Computed volume per atom and density of crystals with the rock-salt structure

For 9 crystals with the rock-salt structure we compute the volume per atom and density with rSCAN in GPAW 26.7.0. The table gives the values.

| crystal | volume per atom (Å³) | density (g/cm³) |
|---|---|---|
| AlP | 16.0 | 3.00 |
| NaI | 33.8 | 3.68 |
| SnS | 24.5 | 5.11 |
| CoSi | 12.5 | 5.80 |
| CdS | 20.2 | 5.94 |
| GeC | 10.1 | 6.94 |
| InC | 13.6 | 7.72 |
| SnC | 13.3 | 8.17 |
| HfN | 11.6 | 13.82 |

In most cases a higher density comes with a smaller volume per atom. A comparison of SnS and AlP runs against this tendency. SnS has the higher density of the two (5.11 g/cm³ against 3.00 g/cm³), while its volume per atom (24.5 Å³) is larger than that of AlP (16.0 Å³). Density is mean atomic mass over volume per atom. For SnS the volume per atom is larger than for AlP, but the mean atomic mass is also larger, 75.4 u against 29.0 u. This heavier mass makes SnS the denser crystal. Among the crystals, NaI reaches the largest volume per atom with 33.8 Å³, while GeC shows the smallest volume per atom with 10.1 Å³. The 3 crystals that contain carbon have a mean volume per atom of 12.3 Å³, and the others have one of 19.8 Å³.